### Elastic constant C33, maximum zone-centre phonon frequency without LO shift, shear modulus and elastic constant C13 of crystals that contain zirconium

So what we're looking at is elastic constant C33, maximum zone-centre phonon frequency without LO shift, shear modulus and elastic constant C13 for 8 crystals that contain zirconium, all calculated with PBEsol in SIESTA.

| crystal | C33 (GPa) | max. phonon at Γ, no LO shift (cm⁻¹) | shear modulus (GPa) | C13 (GPa) |
|---|---|---|---|---|
| ZrSn3S8 (R-3m) | 79.66 | 325.54 | 24.4 | 21 |
| Zr2NbO6 (P-3m1) | 333.29 | 565.88 | 96.8 | 222 |
| ZrO2 (P4_2/nmc) | 341.14 | 646.20 | 87.1 | 79 |
| Ba2ZrTaO6 (P4/mmm) | 351.52 | 658.82 | 100.2 | 86 |
| ZrTiN2 (P4/mmm) | 604.23 | 586.83 | 173.5 | 110 |
| ZrHfN2 (P4/mmm) | 612.64 | 523.64 | 166.6 | 112 |
| ZrTaCN (P4/mmm) | 617.22 | 626.49 | 194.5 | 117 |
| ZrMoN2 (P4/mmm) | 627.06 | 510.83 | 124.0 | 135 |

For maximum zone-centre phonon frequency without LO shift, the two ends are Ba2ZrTaO6 at 658.82 cm⁻¹ and ZrSn3S8 at 325.54 cm⁻¹. So here the maximum zone-centre phonon frequency without LO shift doesn't follow the shear modulus in any obvious way. For the maximum zone-centre phonon frequency without LO shift, the 3 crystals that contain oxygen give a mean of 623.63 cm⁻¹, and all the others a mean of 514.67 cm⁻¹.